# Calculated maximum atomic spin moment and gap between filled and empty levels of point defects in crystals that contain oxygen

Listed below are the maximum atomic spin moment and gap between filled and empty levels of 12 point defects in crystals that contain oxygen. None of the values is taken from experiment: each was calculated with HSE06, with VASP 6.6.1 used for the runs. All structures used here had been relaxed beforehand, with PBEsol.

<table>
<tr><th>crystal</th><th>crystal structure</th><th>defect</th><th>max. spin moment of an atom (μB)</th><th>gap between filled and empty levels (eV)</th></tr>
<tr><td>Al2O3</td><td>C2/m</td><td>Er-doped, cell of 60 atoms</td><td>2.96</td><td>6.2</td></tr>
<tr><td>LaAlO3</td><td>R-3c</td><td>Nb-doped, cell of 40 atoms</td><td>1.53</td><td>2.2</td></tr>
<tr><td>MnMoO4</td><td>P2/c</td><td>W-doped, cell of 24 atoms</td><td>4.43</td><td>1.6</td></tr>
<tr><td>GeSnO4</td><td>Pnc2</td><td>Ge vacancy, cell of 23 atoms</td><td>0.67</td><td>1.2</td></tr>
<tr><td>ScGa2InO6</td><td>P-3m1</td><td>Zn-doped, cell of 30 atoms</td><td>0.33</td><td>1.0</td></tr>
<tr><td>MgGeO3</td><td>C2/m</td><td>25% In</td><td>0.67</td><td>0.9</td></tr>
<tr><td>MoO3</td><td>P2_1/c</td><td>Y-doped, cell of 32 atoms</td><td>0.66</td><td>0.9</td></tr>
<tr><td>AlInCdO4</td><td>Cm</td><td>Cd vacancy, −1.6% biaxial strain in the (11-20) plane, cell of 27 atoms</td><td>0.50</td><td>0.7</td></tr>
<tr><td>Si3SnO8</td><td>C2</td><td>In-doped, cell of 24 atoms</td><td>0.27</td><td>0.2</td></tr>
<tr><td>Al3NO3</td><td>R-3m</td><td>C-doped, cell of 28 atoms</td><td>0.40</td><td>0.0</td></tr>
<tr><td>ScInCu2O4</td><td>P-3m1</td><td>Zn-doped, −1% biaxial strain in the (0001) plane, cell of 32 atoms</td><td>0.18</td><td>0.0</td></tr>
<tr><td>Y2TaNbO8</td><td>C2</td><td>Ca-doped, cell of 24 atoms</td><td>0.17</td><td>0.0</td></tr>
</table>

The 4 crystals that contain aluminium have a mean gap between filled and empty levels of 2.3 eV, whereas the mean for the others is 0.7 eV. The gap between filled and empty levels and the maximum atomic spin moment are seen to rise together in most cases, so that crystals with a larger gap between filled and empty levels tend to show a larger maximum atomic spin moment. If Zn-doped ScGa2InO6 is compared with the Cd vacancy in AlInCdO4, the tendency is seen to be reversed. The gap between filled and empty levels of Zn-doped ScGa2InO6 (1.0 eV) is larger than that of the Cd vacancy in AlInCdO4 (0.7 eV), whereas its maximum atomic spin moment (0.33 μB) is smaller than that of the Cd vacancy in AlInCdO4 (0.50 μB).